**Computed minimum direct gaps of selected crystals of space group R3c that contain oxygen**

In the table, calculated values of the minimum direct gaps are given for 8 crystals of space group R3c that contain oxygen. The calculations were performed with VASP at the LAK level. The geometries used were obtained from a preceding relaxation with PBEsol. The column for the mean atomic mass is given by the formula and does not depend on the calculations.

| crystal | mean atomic mass (u) | minimum direct gap (eV) |
|---|---|---|
| LiTaO3 | 47.2 | 4.50 |
| CdSnO3 | 55.8 | 1.75 |
| LiNbO3 | 29.6 | 4.09 |
| ZrZnO3 | 40.9 | 4.62 |
| GaInO3 | 46.5 | 2.76 |
| HfZnO3 | 58.4 | 4.49 |
| TiZnO3 | 32.2 | 3.45 |
| ZnSnO3 | 46.4 | 2.22 |

The minimum direct gap and the mean atomic mass appear to be unrelated within this set. Descending one group in the series TiZnO3 3.45 eV, ZrZnO3 4.62 eV, HfZnO3 4.49 eV, with all other elements unchanged, the minimum direct gap is not altered in a consistent direction. Among the crystals listed, the minimum direct gap is largest for ZrZnO3, at 4.62 eV, and smallest for CdSnO3, at 1.75 eV.